Table: band gap and mean nearest-neighbour distance of films with (0001) faces that contain nitrogen

The table lists band gap and mean nearest-neighbour distance for 7 films with (0001) faces that contain nitrogen, calculated with PBEsol in GPAW.

```
crystal           crystal structure                    film  band gap (eV)  mean nearest-neighbour distance (Å)
Ti3N2(0001)                    R-3c                   9.5 Å           0.00                                1.997
Cr2CN(0001)                   P-3m1                   8.1 Å           0.00                                1.886
Ge15Sb2N18(0001)                  –  8 Å, Sb at the surface           0.72                                1.921
Ge3N4(0001)                       –   8 Å, N at the surface           0.76                                1.812
Ge15As2N18(0001)                  –  8 Å, As at the surface           0.92                                1.847
Ge15P2N18(0001)                   –   8 Å, P at the surface           1.00                                1.839
Sn3N4(0001)                  P6_3/m                   3.4 Å           1.24                                2.012
```

Knowing the band gap of a crystal here says little about its mean nearest-neighbour distance. Averaged over the 4 crystals that contain germanium, the band gap is 0.85 eV, against 0.41 eV for the remaining ones.